## Computed formation energy, Young's modulus, bulk modulus and Poisson's ratio of crystals that contain sulfur

The table below lists the formation energy, Young's modulus, bulk modulus and Poisson's ratio of 6 crystals that contain sulfur, calculated with vdW-DF-C09 in SIESTA 5.4.2.

| crystal | formation energy (eV/atom) | Young's modulus (GPa) | bulk modulus (GPa) | Poisson's ratio |
|---|---|---|---|---|
| WMo3S8 (Pmm2) | −1.25 | 119 | 66.0 | 0.199 |
| Ca2SO (P4/mmm) | −2.64 | 132 | 73.8 | 0.203 |
| NbSn3S8 (P-3m1) | −0.74 | 60 | 42.8 | 0.268 |
| In2SeS (P-6m2) | −0.59 | 44 | 35.1 | 0.292 |
| W2S5O (I4/mmm) | −0.49 | 116 | 119.2 | 0.337 |
| CdAg2S2 (P-3m1) | −0.36 | 32 | 89.6 | 0.440 |

As a rule, a higher Poisson's ratio goes with a higher formation energy in this table, with some exceptions. Ca2SO and WMo3S8 go against this. The Poisson's ratio of Ca2SO is higher (0.203 against 0.199), but its formation energy is lower than that of WMo3S8 (−2.64 eV/atom against −1.25 eV/atom).